### Table of maximum shift of a host atom and outward shift of the neighbours for point defects in crystals that contain antimony

This table covers maximum shift of a host atom and outward shift of the neighbours for 8 point defects in crystals that contain antimony. The numbers come from calculations. They were run in GPAW with r2SCAN.

| crystal | crystal structure | defect | max. shift of a host atom (Å) | mean outward shift of neighbours (Å) |
|---|---|---|---|---|
| Al2SbAs | R3m | Al vacancy (next to 1 As and 3 Sb), cell of 27 atoms | 0.35 | -0.288 |
| AlGa2Sb2As | P3m1 | Al vacancy, cell of 23 atoms | 0.25 | -0.238 |
| Al3Ga3SbAs5 | Cm | As vacancy (site 2 of 5), cell of 23 atoms | 0.56 | -0.076 |
| Al3SbAs2 | P3m1 | Al vacancy (next to 4 As), cell of 23 atoms | 0.11 | -0.084 |
| LuNiSb | half-Heusler | Lu vacancy, cell of 23 atoms | 0.06 | -0.017 |
| Al2GaSbAs2 | P3m1 | Al-on-Sb antisite, cell of 24 atoms | 0.10 | -0.035 |
| Al3SbAsP | P3m1 | As vacancy, cell of 23 atoms | 0.34 | -0.149 |
| LuScNi2Sb2 | R3m | Lu vacancy, cell of 23 atoms | 0.06 | -0.017 |

The outward shift of the neighbours tends to go against the maximum shift of a host atom. Crystals whose maximum shift of a host atom is larger mostly have an outward shift of the neighbours that is smaller. An exception is the As vacancy in Al3Ga3SbAs5 compared with the Al vacancy in AlGa2Sb2As. Its maximum shift of a host atom is larger: 0.56 Å versus 0.25 Å. Its outward shift of the neighbours is larger: -0.076 Å versus -0.238 Å.